For 10 crystals that contain nitrogen, the maximum atomic spin moment and degree of spin polarisation near the Fermi level given here were obtained from PW91 calculations carried out with FLEUR MaX-R8.1. The geometries were taken from an earlier relaxation with PBE. Unlike the other columns, the mean atomic mass is derived from the formula rather than calculated.

| crystal | structure | max. spin moment of an atom (μB) | mean atomic mass (u) | degree of spin polarisation (%) |
|---|---|---|---|---|
| Nb3CrN4 | R-3m | 2.210 | 48.3 | 1.12 |
| Mn2Fe2N | Cmmm | 2.205 | 47.1 | 2.65 |
| Ti2CrCN2 | P-3m1 | 2.296 | 31.3 | 13.82 |
| Mn6Cd2CN | P4/mmm | 3.031 | 58.0 | 21.86 |
| Mn2Ni2N | Cmmm | 2.653 | 48.3 | 26.54 |
| Cd2Co6CN | P4/mmm | 1.111 | 60.4 | 41.73 |
| AlFeAsN | P3m1 | 3.013 | 42.9 | 46.99 |
| FeN | rock salt | 1.995 | 34.9 | 49.97 |
| CrInCN | P4/mmm | 2.691 | 48.2 | 51.47 |
| TmN | rock salt | 1.697 | 91.5 | 95.25 |

At one end of the range stands TmN, whose degree of spin polarisation near the Fermi level of 95.25 % is the highest in the table, and at the other end Nb3CrN4, with 1.12 %. No consistent pattern links the mean atomic mass to the degree of spin polarisation near the Fermi level among the crystals listed. Similar mean atomic masses, 48.3 u for Nb3CrN4 and 48.2 u for CrInCN, go here with distinctly different degrees of spin polarisation near the Fermi level, 1.12 % and 51.47 %. Among the 3 crystals that contain manganese, the degree of spin polarisation near the Fermi level averages 17.02 %, whereas the others give a mean of 42.91 %.